# Crystals that contain tin and their calculated mean nearest-neighbour distance and density of states near the Fermi level

For 12 crystals that contain tin, the mean nearest-neighbour distance and density of states near the Fermi level given in the table were obtained from r2SCAN calculations performed with VASP 6.6.1.

```
crystal	mean nearest-neighbour distance (Å)	DOS within 0.2 eV of the Fermi level (states/eV per atom)
LiAuSn (P6_3/mmc)	2.821	0.262
SrMnSn2 (I4/mmm)	3.028	0.502
Ge7Sn (P-43m)	2.498	0.016
NiCu4PdSn2 (Pmm2)	2.617	0.376
Cu3AuSn4 (P-3m1)	2.620	0.311
Ge3Sn (P-4m2)	2.531	0.027
LaIn2Sn (P4/mmm)	3.317	0.501
ZnSnB4 (Pmmm)	2.048	0.202
Sn7C (Amm2)	2.535	0.260
Si4GeSn3 (P2)	2.487	0.015
Ag2PdSn (P3m1)	2.782	0.304
Ag2SiSn (Pmn2_1)	2.678	0.365
```

The mean nearest-neighbour distance and the density of states near the Fermi level tend to increase together, so that crystals whose mean nearest-neighbour distance is larger mostly show a higher density of states near the Fermi level. This trend does not hold for every pair, however. Of LiAuSn and NiCu4PdSn2, LiAuSn has the larger mean nearest-neighbour distance (2.821 Å against 2.617 Å), yet its density of states near the Fermi level (0.262 states/eV per atom) is lower than that of NiCu4PdSn2 (0.376 states/eV per atom). An additional exception appears for Ge7Sn and ZnSnB4, where the larger mean nearest-neighbour distance belongs to Ge7Sn (2.498 Å, as opposed to 2.048 Å) even though the density of states near the Fermi level of Ge7Sn is lower (0.016 states/eV per atom compared with 0.202 states/eV per atom). While the mean nearest-neighbour distance hardly differs between Ge7Sn (2.498 Å) and Sn7C (2.535 Å), the density of states near the Fermi level does, being 0.016 states/eV per atom for the former and 0.260 states/eV per atom for the latter.